**Table of bulk modulus and density for crystals of space group R32**

I calculated the bulk modulus and density of 11 crystals of space group R32 with PET-OMAD-S, using UPET 0.3.1, and collected the results in the following table.

\begin{tabular}{lrr}
\hline
crystal & bulk modulus (GPa) & density (g/cm³) \\
\hline
GaInS3 & 83.7 & 4.67 \\
Ni3S2 & 143.0 & 6.22 \\
Nb3V3As2 & 173.6 & 8.19 \\
Mo3PC2 & 291.8 & 8.19 \\
TaV2N3 & 310.6 & 9.77 \\
TaNb2N3 & 302.4 & 10.61 \\
Ta3P2C & 230.1 & 12.07 \\
Al2W3Mo3 & 237.2 & 12.33 \\
Ru11Mo & 320.0 & 12.41 \\
Ta2NbN3 & 309.2 & 12.91 \\
TaW2N3 & 350.3 & 15.89 \\
\hline
\end{tabular}

I found that a higher density usually went together with a higher bulk modulus. This did not hold for Al2W3Mo3 and TaV2N3. The density of Al2W3Mo3 was higher, 12.33 g/cm³ against 9.77 g/cm³, yet its bulk modulus was lower, 237.2 GPa against 310.6 GPa. Averaged over the 5 crystals that contain tantalum, the density was 12.25 g/cm³. For the other crystals it was 8.67 g/cm³. TaW2N3 had the highest density of all the crystals, 15.89 g/cm³, whereas the density of GaInS3 was the lowest, 4.67 g/cm³.